**Sheets that contain selenium and their computed band gap, energy above the bulk and layer spacing**

We computed band gap, energy above the bulk and layer spacing with PBE+D3(BJ) in the unnamed code for 10 sheets that contain selenium, and the table gives the results.

```
crystal         form  band gap (eV)  energy above the bulk (J/m²)  layer spacing (Å)
Nb2SeS3Br4  2 layers          1.231                          0.29               6.44
GaIn3Se3S   2 layers          1.146                          0.31               8.18
HfSn2SeS5   2 layers          0.506                          0.34               5.92
AgBiP2Se6   4 layers          1.275                          0.38               6.57
TiSnSe3S    3 layers          0.000                          0.39               5.97
ZrSnSe4     2 layers          0.000                          0.41               6.10
TiSeS       5 layers          0.000                          0.57               5.76
NbMoSe4     4 layers          0.000                          0.64               6.28
NbW2Se3S3   2 layers          0.000                          0.64               6.12
PtSeS       3 layers          0.000                          0.75               4.80
```

There is a clear tendency in the table for a higher energy above the bulk to come with a smaller band gap. Look at AgBiP2Se6 and GaIn3Se3S to see that the rule is not strict: AgBiP2Se6 has a higher energy above the bulk (0.38 J/m² against 0.31 J/m²), but a larger band gap (1.275 eV against 1.146 eV).